# Crystals that contain platinum, elastic constant C11, elastic constant C33 and formation energy

The 6 crystals that contain platinum in the table are listed with their elastic constant C11, elastic constant C33 and formation energy. These were obtained from calculations with PET-OMat-S in UPET 0.3.1.

| crystal | structure | C11 (GPa) | C33 (GPa) | formation energy (eV/atom) |
|---|---|---|---|---|
| AlCu3Pt | R3m | 237.10 | 266.5 | -0.120 |
| TiCuPtW | P4mm | 175.17 | 277.2 | -0.184 |
| Ti2CoPt | P4/mmm | 183.55 | 210.9 | -0.589 |
| Co2Ni2Pt | R3m | 373.36 | 361.4 | 0.037 |
| CoNi2Pt | R3m | 371.70 | 358.9 | 0.026 |
| CoPtB2 | I-4m2 | 369.69 | 391.7 | -0.071 |

In most cases, a crystal whose formation energy is higher also has a higher elastic constant C11. TiCuPtW and Ti2CoPt run against this tendency. TiCuPtW has the higher formation energy, -0.184 eV/atom against -0.589 eV/atom, but its elastic constant C11, 175.17 GPa, is lower than the 183.55 GPa of Ti2CoPt.